Computed formation energy and volume per atom of selected crystals of space group Imm2 that contain oxygen

For 10 crystals of space group Imm2 that contain oxygen, the formation energy and volume per atom given here were calculated with PBEsol, using VASP. The mean atomic mass in the table is not a result of the calculations but follows directly from the chemical formula. Calculations of this kind do not establish whether all of these crystals can be made, and some of them exist only on paper.

```
crystal    mean atomic mass (u)  formation energy (eV/atom)  volume per atom (Å³)
Cd3Pb5O8                  93.83                       −0.98                  19.3
Hf3SiO4                   78.44                       −2.19                  12.1
Cs3KAg4O4                 77.78                       −0.80                  25.3
BaTi2PbO6                 53.63                       −2.82                  12.6
Hg2SiH2O5                 51.13                       −1.24                  14.5
CrOsW2O12                 50.12                       −1.69                  13.2
Zn3Cd2O5                  50.10                       −1.28                  13.4
Ti3SnO4                   40.79                       −2.23                  11.3
MgSc2HfO6                 38.87                       −3.31                  11.8
MgZn4O5                   36.58                       −1.73                  11.8
```

The volume per atom ranges from 11.3 Å³ for Ti3SnO4 to 25.3 Å³ for Cs3KAg4O4. In general, a larger volume per atom goes together with a higher formation energy in this set, although the relation is not strict. An exception is BaTi2PbO6 compared with MgZn4O5: its volume per atom is larger, 12.6 Å³ against 11.8 Å³, yet its formation energy, −2.82 eV/atom, is lower than the −1.73 eV/atom of MgZn4O5.